# Calculated defect formation energy, maximum gap near the Fermi level and maximum atomic spin moment of point defects in crystals that contain oxygen

For 7 point defects in crystals that contain oxygen, the defect formation energy, maximum gap near the Fermi level and maximum atomic spin moment listed here come from calculations with LDA, carried out in SIESTA.

```
crystal,crystal structure,defect,defect formation energy (eV),max. gap near the Fermi level (eV),max. spin moment of an atom (μB)
LiAlO2,R-3m,"F interstitial, cell of 29 atoms",2.1,5.058,0.473
NaIO4,I4_1/a,"Na vacancy, cell of 23 atoms",6.3,1.777,0.093
SnO2,P4_2/mnm,"Sn vacancy, cell of 23 atoms",6.8,0.904,0.639
K2SnO3,Pnma,"Sn vacancy, cell of 23 atoms",8.2,1.436,0.433
Be5CdO6,Cm,"Be vacancy (site 1 of 5), cell of 35 atoms",8.8,2.942,0.324
GaInO3,R3c,"In vacancy, cell of 39 atoms",9.3,1.825,0.402
ZrO2,Ccce,"Zr vacancy, +2% biaxial strain in the (110) plane, cell of 23 atoms",17.2,3.050,0.509
```

The Na vacancy in NaIO4 has the smallest maximum atomic spin moment in the table (0.093 μB), and the Sn vacancy in SnO2 the largest (0.639 μB). Knowing the maximum atomic spin moment of a crystal here says little about its defect formation energy, as the two do not follow each other in any clear way. All defects are taken as neutral, with energies given for atoms exchanged with the pure elements.